Crystals that contain selenium: calculated Poisson's ratio, Debye temperature and formation energy

This table reports calculated Poisson's ratio, Debye temperature and formation energy for 10 crystals that contain selenium. The calculations used LDA in CP2K 2026.2.

<table>
<tr><th>crystal</th><th>Poisson's ratio</th><th>elastic Debye temperature (K)</th><th>formation energy (eV/atom)</th></tr>
<tr><td>Cd2SeS (Pmn2_1)</td><td>0.37</td><td>204.10</td><td>-0.597</td></tr>
<tr><td>GeSn2Te2Se2 (C2/m)</td><td>0.36</td><td>177.79</td><td>-0.176</td></tr>
<tr><td>Cd4Te3Se (Amm2)</td><td>0.35</td><td>169.60</td><td>-0.396</td></tr>
<tr><td>InCuSe2 (I-42d)</td><td>0.34</td><td>236.58</td><td>-0.421</td></tr>
<tr><td>CdSnTeSe (P4mm)</td><td>0.34</td><td>183.66</td><td>-0.322</td></tr>
<tr><td>Cd3Se2S (Immm)</td><td>0.30</td><td>276.38</td><td>-0.492</td></tr>
<tr><td>CdSnTeSe (P4/mmm)</td><td>0.30</td><td>224.49</td><td>-0.318</td></tr>
<tr><td>ZrSe2 (P2_1/c)</td><td>0.26</td><td>260.75</td><td>-1.319</td></tr>
<tr><td>PbSe (rock salt)</td><td>0.26</td><td>216.25</td><td>-0.517</td></tr>
<tr><td>Ge2Sn2TeSe3 (P4/mmm)</td><td>0.24</td><td>278.17</td><td>-0.209</td></tr>
</table>

The table reveals no consistent connection between Debye temperature and formation energy. GeSn2Te2Se2 has the highest formation energy in the table (-0.176 eV/atom), and ZrSe2 the lowest formation energy (-1.319 eV/atom).